## Computed Poisson's ratio, lattice parameter c and volume per atom for crystals of space group I-42d that contain arsenic

For 9 crystals of space group I-42d that contain arsenic, the Poisson's ratio, lattice parameter c and volume per atom were calculated with PET-OMat-S in UPET and are given in the table.

```
crystal  Poisson's ratio   c (Å)  volume per atom (Å³)
BeSiAs2            0.209  10.750                  19.4
BeGeAs2            0.206  10.983                  20.3
ZnSiAs2            0.228  11.073                  22.2
ZnGeAs2            0.230  11.388                  23.6
MgSiAs2            0.284  10.886                  24.1
ZnSnAs2            0.270  11.963                  26.3
MgHfAs2            0.377  12.030                  28.0
In2AsP             0.267  12.136                  28.0
CdSnAs2            0.304  12.182                  29.6
```

As a tendency, the Poisson's ratio increases with the volume per atom. The tendency does not hold for In2AsP and MgSiAs2. Although In2AsP has a larger volume per atom, 28.0 Å³ against 24.1 Å³, its Poisson's ratio of 0.267 is lower than the 0.284 of MgSiAs2. The highest Poisson's ratio in the table belongs to MgHfAs2, at 0.377, and the lowest to BeGeAs2, at 0.206.